Calculated shear modulus, formation energy and bulk modulus, crystals that contain germanium

Below: shear modulus, formation energy and bulk modulus for 11 crystals that contain germanium, as calculated with PBE in VASP 6.6.1. Unlike the other columns, the mean atomic mass followed directly from the formula.

| crystal | structure | shear modulus (GPa) | formation energy (eV/atom) | mean atomic mass (u) | bulk modulus (GPa) |
|---|---|---|---|---|---|
| ZrGeO4 | Pmmm | 93 | -2.402 | 38 | 188.0 |
| Li2WGeO6 | R-3 | 109 | -2.010 | 37 | 161.6 |
| GeSnO4 | I4_1/a | 44 | -1.517 | 43 | 159.2 |
| Si5GeSnC5 | R3 | 126 | 0.097 | 33 | 158.4 |
| SrGe2PbO6 | P4/mmm | 108 | -1.744 | 54 | 157.7 |
| TiGe | rock salt | 27 | -0.472 | 60 | 110.0 |
| TiSi2GeN4O2 | P1 | 59 | -1.383 | 26 | 100.7 |
| Si10GeSn | Cm | 56 | 0.055 | 39 | 79.9 |
| SiGe | Pmm2 | 56 | 0.024 | 50 | 74.6 |
| SiGe2 | Cmcm | 51 | 0.032 | 58 | 66.9 |
| ZnGeAs2 | R3m | 27 | -0.105 | 72 | 56.6 |

The table showed a tendency for the shear modulus to be lower in crystals whose mean atomic mass was higher. Against this tendency, the shear modulus of SrGe2PbO6 (108 GPa) was higher than that of Si10GeSn (56 GPa), even though SrGe2PbO6 had the higher mean atomic mass (54 u against 39 u).